# Volume per atom and density of states near the Fermi level of crystals that contain vanadium

The table below lists the volume per atom and density of states near the Fermi level of 6 crystals that contain vanadium, calculated with r2SCAN in VASP.

<table>
<tr><th>crystal</th><th>structure</th><th>volume per atom (Å³)</th><th>DOS within 0.2 eV of the Fermi level (states/eV per atom)</th></tr>
<tr><td>VMn</td><td>CsCl type</td><td>11.633</td><td>0.264</td></tr>
<tr><td>VWSi4</td><td>C2/m</td><td>13.010</td><td>0.307</td></tr>
<tr><td>BaSrZrVO6</td><td>F-43m</td><td>13.100</td><td>0.345</td></tr>
<tr><td>VZn3</td><td>Cu3Au type</td><td>13.581</td><td>0.464</td></tr>
<tr><td>V2AsC</td><td>P6_3/mmc</td><td>11.802</td><td>0.553</td></tr>
<tr><td>VRh2Sn</td><td>I4/mmm</td><td>15.242</td><td>0.689</td></tr>
</table>

On the whole, volume per atom increases along with density of states near the Fermi level: where the density of states near the Fermi level is higher, the volume per atom is usually larger too. A counterexample is given by V2AsC and BaSrZrVO6. Although V2AsC has the higher density of states near the Fermi level (0.553 states/eV per atom against 0.345 states/eV per atom), a smaller volume per atom is obtained for it (11.802 Å³ against 13.100 Å³). In terms of volume per atom, VRh2Sn comes out on top with 15.242 Å³, and VMn at the bottom with 11.633 Å³.